The table below gives calculated density, mean nearest-neighbour distance and net spin moment per atom for 17 crystals of space group P3m1, obtained with PBE as implemented in SIESTA 5.4.2. Mean atomic mass depends only on the formula, so it is listed as given rather than computed.

```
crystal     density (g/cm³)  mean atomic mass (u)  mean nearest-neighbour distance (Å)  net moment per atom (μB)
Mg2Mn4SeS5             3.02                    42                                2.457                       1.7
Mg5CoO6                3.10                    23                                1.999                       0.2
CaMn2AsP               4.31                    51                                2.504                       0.0
Ni2PBr                 5.21                    57                                2.239                       0.2
ZnCoO2                 5.36                    39                                1.986                       0.8
Zn5CoO6                5.40                    40                                1.997                       0.3
GaCuO2                 5.41                    41                                1.934                       0.0
Al4CoCu3               5.45                    45                                2.573                       0.1
LaTiO3                 5.76                    47                                2.176                       0.2
MnHgSeS                5.88                    92                                2.482                       1.2
Cd5CoO6                6.11                    60                                2.153                       0.3
AlCoNi                 6.72                    48                                2.495                       0.5
CrRuN2                 6.79                    45                                1.903                       0.6
Co7SiGe                8.43                    57                                2.379                       1.0
CoNiCu2                8.91                    61                                2.485                       0.6
CoPtAsI                9.69                   114                                2.535                       0.1
CoRh                  10.52                    81                                2.553                       1.1
```

Across these entries, density does not follow net spin moment per atom in any obvious way. Splitting the table, the 3 crystals that contain manganese average 1.0 μB in net spin moment per atom, and the remainder 0.4 μB.